Here 10 films with (100) faces appear with their electron affinity and ionisation energy, each computed with PBEsol using Quantum ESPRESSO 7.5.

\begin{tabular}{lrrrr}
\hline
crystal & crystal structure & film & electron affinity (eV) & ionisation energy (eV) \\
\hline
Si2Sn(100) & I4\_1/amd & 8.2 Å, H-capped & 3.749 & 4.385 \\
Si3Sn(100) & P2/m & 11.4 Å, H-capped & 4.010 & 4.436 \\
Sc2GeTe3Se(100) & Imm2 & 11.4 Å & 4.348 & 4.742 \\
Hg3Te2Se(100) & I-4m2 & 6.8 Å & 4.402 & 4.948 \\
In3AsN2(100) & Imm2 & 7.5 Å & 4.431 & 5.028 \\
RuPbO4(100) & P-42\_1m & 4.7 Å & 5.164 & 5.418 \\
GaIn4P5(100) & Imm2 & 4.1 Å & 3.730 & 5.431 \\
AlInAg2Se4(100) & I-4 & 12.0 Å & 5.283 & 5.763 \\
MgCd4Se5(100) & I-4m2 & 8.6 Å & 4.270 & 5.788 \\
MgSiO3(100) & C2/m & 20.7 Å & 3.239 & 6.563 \\
\hline
\end{tabular}

The ionisation energy ranges from 4.385 eV for Si2Sn(100) to 6.563 eV for MgSiO3(100). Knowing the electron affinity tells us little about the ionisation energy here. Compare Si2Sn(100) and GaIn4P5(100): similar electron affinities (3.749 eV, 3.730 eV), clearly different ionisation energies (4.385 eV, 5.431 eV).